For 10 crystals of space group P3m1 that contain selenium, the mean nearest-neighbour distance and minimum optical phonon frequency were calculated with the unnamed code at the rVV10 level. The results are given in the table. The column for the mean atomic mass is given by the formula and does not depend on the calculations.

| crystal | mean nearest-neighbour distance (Å) | min. optical phonon at Γ (cm⁻¹) | mean atomic mass (u) |
|---|---|---|---|
| TiSeS | 2.49 | 115 | 52.97 |
| ZrTiSe2S2 | 2.56 | 28 | 60.19 |
| TiSnSe2S2 | 2.59 | 25 | 64.77 |
| ZrSnSe2S2 | 2.66 | 25 | 72.00 |
| HfSnSe2S2 | 2.65 | 19 | 86.54 |
| WSnSe2S2 | 2.59 | 25 | 87.44 |
| In3GeSbSe7 | 2.79 | −72 | 90.97 |
| ZrHf2Se5S | 2.68 | 18 | 97.24 |
| GeBi3SbSe7 | 2.91 | −27 | 114.51 |
| Bi5AsTe3Se3 | 3.04 | 17 | 144.96 |

Crystals with a higher mean atomic mass tend to have a larger mean nearest-neighbour distance as well. Not every pair fits. For WSnSe2S2 the mean atomic mass is 87.44 u and the mean nearest-neighbour distance is 2.59 Å. For ZrSnSe2S2 they are 72.00 u and 2.66 Å. The mean nearest-neighbour distance of WSnSe2S2 is smaller, although its mean atomic mass is higher.

Descending one group in the series TiSnSe2S2 2.59 Å, ZrSnSe2S2 2.66 Å, HfSnSe2S2 2.65 Å, with all other elements unchanged, the mean nearest-neighbour distance is not altered in a consistent direction. Of all entries, Bi5AsTe3Se3 has the largest mean nearest-neighbour distance and TiSeS the smallest, with 3.04 Å and 2.49 Å respectively.

In the table, imaginary phonon frequencies are given as negative values. Where such values occur, the structure is not stable in this form.